Computed Fermi velocities of crystals of the NiAs type that contain tellurium

The following 6 crystals of the NiAs type that contain tellurium were calculated with PW91. The program was GPAW 26.7.0. The table shows their Fermi velocities. The structures used here come from an earlier relaxation with PBEsol. Unlike the other columns, the mean atomic mass requires no calculation. The formula determines it.

| crystal | mean Fermi velocity (×10⁵ m/s) | mean atomic mass (u) |
|---|---|---|
| SbTe | 9.16 | 124.68 |
| PtTe | 6.66 | 161.34 |
| ZnTe | 5.49 | 96.49 |
| NiTe | 5.00 | 93.15 |
| CdTe | 4.64 | 120.00 |
| MnTe | 3.36 | 91.27 |

On the whole, the Fermi velocity is higher where the mean atomic mass is higher. This is a tendency, not a law. PtTe is an exception. Its mean atomic mass is higher than that of SbTe (161.34 u against 124.68 u). Yet its Fermi velocity, 6.66 ×10⁵ m/s, is lower than that of SbTe, 9.16 ×10⁵ m/s. The Fermi velocity spans a range from 3.36 ×10⁵ m/s for MnTe to 9.16 ×10⁵ m/s for SbTe.